This table covers 10 crystals of space group Cm. Their effective electron mass and effective hole mass come from r2SCAN calculations run in VASP. Unlike the other columns, the mean atomic mass follows directly from the formula.

```
crystal	electron mass (mₑ)	hole mass (mₑ)	mean atomic mass (u)
Y2Sc3Al3N8	0.490	1.02	31.61
YSc3ZrHfO10	2.845	1.76	40.84
Al5Ga3As8	0.119	0.20	58.97
MgCd5SeS5	0.173	0.49	68.80
BaAg2GeSeS3	0.212	0.53	75.11
Zn3Cd5Se4S4	0.134	0.34	75.14
Al3InSb3As	0.121	0.17	79.50
Ga2In4As5P	0.028	0.07	83.69
In4TeSe2S	0.691	0.34	97.11
Cd4HgTe2Se3	0.060	0.16	114.23
```

Where the effective hole mass is larger, the effective electron mass is usually larger too. The tendency fails for BaAg2GeSeS3 and In4TeSe2S. Although BaAg2GeSeS3 has the larger effective hole mass, 0.53 mₑ against 0.34 mₑ, its effective electron mass of 0.212 mₑ is smaller than the 0.691 mₑ of In4TeSe2S. The largest effective electron mass in the table belongs to YSc3ZrHfO10, at 2.845 mₑ, and the smallest to Ga2In4As5P, at 0.028 mₑ.